For 8 crystals that contain gallium we calculated maximum zone-centre phonon frequency without LO shift and effective hole mass with r2SCAN+rVV10, using the unnamed plane-wave code, and collected the results in the table.

```
crystal             max. phonon at Γ, no LO shift (cm⁻¹)  hole mass (mₑ)
GaIn3Te2Se2 (P3m1)                                 251.4           0.203
Ga3InTeSe3 (P3m1)                                  297.1           0.243
GaIn3Se3S (Pm)                                     302.6           0.264
Ga2TeSe (P6_3mc)                                   295.3           0.273
GaInS2 (P6_3mc)                                    329.8           0.394
GaInSeS (P-6m2)                                    325.7           0.487
ScAlGa2O6 (P-6m2)                                  846.2           0.792
YGaP2 (P3m1)                                       353.9           1.322
```

The effective hole mass and the maximum zone-centre phonon frequency without LO shift tend to rise together: a larger effective hole mass usually comes with a higher maximum zone-centre phonon frequency without LO shift. Compare Ga2TeSe with Ga3InTeSe3. With 0.273 mₑ, Ga2TeSe has a larger effective hole mass than Ga3InTeSe3 (0.243 mₑ), and still its maximum zone-centre phonon frequency without LO shift of 295.3 cm⁻¹ is lower than that of Ga3InTeSe3, which is 297.1 cm⁻¹.